The table holds calculated minimum direct gaps of 13 crystals of space group Cm. Method: HSE06@PBE. Program: GPAW. The structures used here come from a relaxation with PBE+D3(BJ). That step came first. The column for mean atomic mass is not a result of the calculations. It is taken from the formula.

| crystal | mean atomic mass (u) | minimum direct gap (eV) |
|---|---|---|
| Al2GaInSe6 | 71.23 | 1.21 |
| Bi2Sb2Te5Se | 137.85 | 0.27 |
| In2SbBr | 107.83 | 0.68 |
| In6TeSe2S3 | 89.22 | 0.99 |
| Mo4SeS7 | 57.27 | 1.86 |
| Mo2TeSeS2 | 77.10 | 1.78 |
| BiSbI | 152.55 | 0.77 |
| WMoTe4 | 131.70 | 1.39 |
| ZrSnSe3S | 79.82 | 1.48 |
| GaIn5Te2Se4 | 101.24 | 0.55 |
| Al2TeSe | 65.13 | 1.68 |
| GaB5P2N4 | 20.15 | 2.40 |
| MgSnO2 | 43.75 | 3.30 |

Crystals with a higher mean atomic mass mostly have a smaller minimum direct gap. BiSbI and GaIn5Te2Se4 break the trend. The mean atomic mass is higher for BiSbI (152.55 u) than for GaIn5Te2Se4 (101.24 u). The minimum direct gap is larger for BiSbI (0.77 eV) than for GaIn5Te2Se4 (0.55 eV).

MgSnO2 has the largest minimum direct gap in the table, 3.30 eV. The smallest minimum direct gap belongs to Bi2Sb2Te5Se, with 0.27 eV. The mean minimum direct gap is 0.57 eV for the 3 crystals that contain antimony. It is 1.66 eV for the rest.